Crystals that contain selenium: density and band gap

Below are the density and band gap of 11 crystals that contain selenium. The calculations used PBEsol+D3(BJ) as implemented in VASP 6.6.1. The mean atomic mass was obtained from the formula and is not an output of the runs.

| crystal | structure | mean atomic mass (u) | density (g/cm³) | band gap (eV) |
|---|---|---|---|---|
| MgSe | zinc blende | 52 | 3.39 | 2.66 |
| ZnSe | zinc blende | 72 | 5.51 | 1.33 |
| InSe | P6_3/mmc | 97 | 5.82 | 0.38 |
| SnSe | rock salt | 99 | 6.48 | 0.29 |
| InSe | C2/m | 97 | 6.74 | 0.12 |
| PbSe | rock salt | 143 | 8.70 | 0.04 |
| In3Se | P4mm | 106 | 7.28 | 0.00 |
| As2Se | I4_1/amd | 76 | 6.25 | 0.00 |
| SnSe | I4/mmm | 99 | 6.36 | 0.00 |
| PtSe2 | CdI2 type | 118 | 10.43 | 0.00 |
| In3Se | Cu3Au type | 106 | 7.28 | 0.00 |

Crystals with a larger band gap mostly have a lower density. InSe (C2/m) and As2Se go against this tendency. InSe (C2/m) has the larger band gap (0.12 eV against 0.00 eV), yet its density is higher: 6.74 g/cm³ against 6.25 g/cm³. Also compare PbSe with SnSe (I4/mmm). Although the band gap of PbSe is larger (0.04 eV versus 0.00 eV), its density is higher (8.70 g/cm³ versus 6.36 g/cm³).